Below are 16 crystals that contain sulfur with their Poisson's ratio, shear modulus, Debye temperature and bulk modulus. All values were calculated in UPET 0.3.1 at the PET-OMAD-S level.

| crystal | structure | Poisson's ratio | shear modulus (GPa) | elastic Debye temperature (K) | bulk modulus (GPa) |
|---|---|---|---|---|---|
| Ga2TeSeS | Cc | 0.18 | 18 | 217 | 23 |
| InMo3S3 | P6_3/m | 0.21 | 28 | 260 | 39 |
| Hf2Si2SeS | P4mm | 0.24 | 80 | 392 | 128 |
| Li3NbTeS3 | R3m | 0.27 | 5 | 159 | 10 |
| K8SeS3 | Pm-3m | 0.28 | 10 | 230 | 19 |
| LiGaS2 | I-42d | 0.29 | 22 | 332 | 45 |
| Zn4TeSeS2 | I-42m | 0.30 | 29 | 286 | 64 |
| Ga2CuPS2 | I-4m2 | 0.30 | 37 | 362 | 81 |
| CdPbSeS | R3m | 0.32 | 25 | 211 | 63 |
| ZnCd4Se2S3 | Imm2 | 0.36 | 19 | 219 | 58 |
| ZnCd2HgSe2S2 | Aem2 | 0.36 | 18 | 199 | 58 |
| Mg2CdSeS2 | Cmc2_1 | 0.37 | 16 | 247 | 54 |
| MgCd2Hg3S6 | Cm | 0.38 | 16 | 189 | 58 |
| Cd3SeS2 | Imm2 | 0.38 | 15 | 195 | 57 |
| CdAg2SnS4 | Pmn2_1 | 0.38 | 15 | 205 | 58 |
| Cd2Pb2TeSe2S | Pc | 0.40 | 10 | 130 | 45 |

- Where the shear modulus is higher, the bulk modulus tends to be higher as well.
- Against the trend, InMo3S3 has a bulk modulus of 39 GPa, lower than the 58 GPa of MgCd2Hg3S6, even though its shear modulus of 28 GPa is higher than the 16 GPa of MgCd2Hg3S6.
- A further case: shear modulus is 22 GPa for LiGaS2 and 15 GPa for CdAg2SnS4, so LiGaS2 has the higher shear modulus. Even so, the bulk modulus of LiGaS2 (45 GPa) is lower than that of CdAg2SnS4 (58 GPa).